Here are 10 crystals that contain tin with their effective electron mass, Young's modulus and transverse speed of sound, calculated with PBEsol using VASP 6.6.1.

| crystal | structure | electron mass (mₑ) | Young's modulus (GPa) | transverse speed of sound (km/s) |
|---|---|---|---|---|
| K2SnBr6 | Fm-3m | 0.282 | 16.95 | 1.30 |
| K2SnF6 | Fm-3m | 0.705 | 18.04 | 1.42 |
| SiGeSn2O8 | C2 | 0.463 | 25.17 | 1.76 |
| Ge2SnO6 | C2 | 0.383 | 35.13 | 1.73 |
| Mg2SnSe3 | Immm | 0.312 | 83.99 | 2.59 |
| Si3Sn2C | P321 | 0.475 | 136.11 | 3.42 |
| Hf3TiNi4Sn4 | P-43m | 0.551 | 204.17 | 2.86 |
| Hf2GeSnO8 | Cmm2 | 0.417 | 271.23 | 3.60 |
| Si2GeSnO8 | Pmmm | 0.295 | 346.52 | 4.98 |
| Si7SnC8 | F-43m | 0.378 | 387.56 | 6.48 |

Looking at effective electron mass, K2SnF6 comes out highest at 0.705 mₑ and K2SnBr6 lowest at 0.282 mₑ. I can't see any clear relation between the Young's modulus and the effective electron mass in this table.